**Table of band gaps for crystals of space group P2_13 that contain sulfur**

We calculate the band gaps of 7 crystals of space group P2_13 that contain sulfur with PBE, using GPAW, and collect the results in the table below. The mean atomic mass is not a result of the calculations. It follows directly from the formula.

| crystal | band gap (eV) | mean atomic mass (u) |
|---|---|---|
| PdSeS | 0.00 | 72 |
| NiSbS | 0.00 | 71 |
| PdSbS | 0.00 | 87 |
| CoSbS | 0.56 | 71 |
| PtSiS | 1.29 | 85 |
| ZrSO | 2.46 | 46 |
| HfSO | 2.87 | 76 |

If you sort by band gap, the mean atomic masses come out with no clear pattern. If you average the band gap over the 3 crystals that contain antimony, you get 0.19 eV. For the remaining crystals you get 1.66 eV.

Measured band gaps are usually larger than those that PBE gives.